For 10 crystals of three elements, minimum direct gaps were calculated with PBE, using Quantum ESPRESSO 7.5. Structures had been relaxed with PBE+D3(BJ) before these calculations. The mean atomic mass is not a calculated result. It follows from the formula.

```
crystal         minimum direct gap (eV)  mean atomic mass (u)
SnSeS (P3m1)                      1.193                    77
MoSeS (P-3m1)                     1.586                    69
WTeS (P6_3mc)                     1.472                   114
TaAsF8 (Cmmm)                     2.826                    41
TaInCl8 (P2)                      2.646                    58
WMoSe4 (Pmmn)                     1.059                    99
TaGaCl8 (P2)                      2.766                    53
Hf2TiS6 (C2/m)                    0.347                    66
W4Se7S (Pm)                       1.080                   110
ZnSnO2 (P4mm)                     1.806                    54
```

The minimum direct gap is largest for TaAsF8, at 2.826 eV, and smallest for Hf2TiS6, at 0.347 eV. The minimum direct gap and the mean atomic mass tend to move in opposite directions: a larger minimum direct gap mostly comes with a lower mean atomic mass. WTeS does not fit this trend. Its minimum direct gap is larger than that of Hf2TiS6 (1.472 eV against 0.347 eV), yet its mean atomic mass is higher (114 u against 66 u). Among the 3 crystals that contain tantalum, the mean minimum direct gap is 2.746 eV. Among the others it is 1.220 eV.